Below are 19 crystals that contain molybdenum with their density, volume per atom and formation energy. The values come from calculations with PBEsol, run in VASP 6.6.1. The mean atomic mass needs no calculation. The formula alone fixes it.

| crystal | structure | density (g/cm³) | volume per atom (Å³) | formation energy (eV/atom) | mean atomic mass (u) |
|---|---|---|---|---|---|
| TiMoSi | Fmmm | 6.54 | 14.5 | -0.604 | 57 |
| WMo3 | P2_1/m | 12.42 | 15.8 | 0.354 | 118 |
| Sr2MoO4 | I4/mmm | 5.76 | 13.8 | -2.621 | 48 |
| TaMoCN | R-3m | 11.91 | 10.6 | -0.520 | 76 |
| CoNi2Mo | F-43m | 9.85 | 11.5 | 0.070 | 68 |
| Rh9Mo | P-6m2 | 12.39 | 13.7 | -0.014 | 102 |
| NbMo3C2N2 | Pmm2 | 8.79 | 10.2 | -0.630 | 54 |
| Hf3Ti2MoN6 | Pm | 10.74 | 10.5 | -1.703 | 68 |
| MnMoB4 | Pmmm | 6.63 | 8.1 | -0.310 | 32 |
| MoSnS5 | Pmn2_1 | 3.29 | 27.0 | -0.154 | 54 |
| Cr4MoN5 | P-6m2 | 7.51 | 8.3 | -0.680 | 37 |
| Hf3MoC4 | R-3m | 12.14 | 11.6 | -0.784 | 85 |
| Al4CuMo | I4/mmm | 4.26 | 17.4 | -0.183 | 45 |
| MoO3 | P6/mmm | 4.01 | 14.9 | -1.954 | 36 |
| Mn2MoGeO7 | Cm | 4.59 | 12.8 | -1.739 | 35 |
| TaNbCrMoC2 | P3m1 | 10.01 | 12.3 | -0.345 | 74 |
| ReWMo2As4P4 | P1 | 8.78 | 15.5 | -0.320 | 82 |
| NbCoRuMo | Pmmm | 10.38 | 14.0 | -0.028 | 87 |
| Pd4Mo | I4/m | 11.95 | 14.5 | -0.125 | 104 |

- The density and the mean atomic mass tend to go together. A higher density usually comes with a higher mean atomic mass.
- One exception is MnMoB4 against MoSnS5. MnMoB4 has the higher density (6.63 g/cm³ against 3.29 g/cm³), but its mean atomic mass is lower: 32 u against 54 u.
- Although its atoms are heavier, MoSnS5 is less dense than MnMoB4. The volume per atom decides this. It is 27.0 Å³ for MoSnS5 and 8.1 Å³ for MnMoB4. Density equals mean atomic mass over volume per atom.
- Averaged over the 3 crystals that contain oxygen, the density is 4.79 g/cm³. For the others it is 9.22 g/cm³.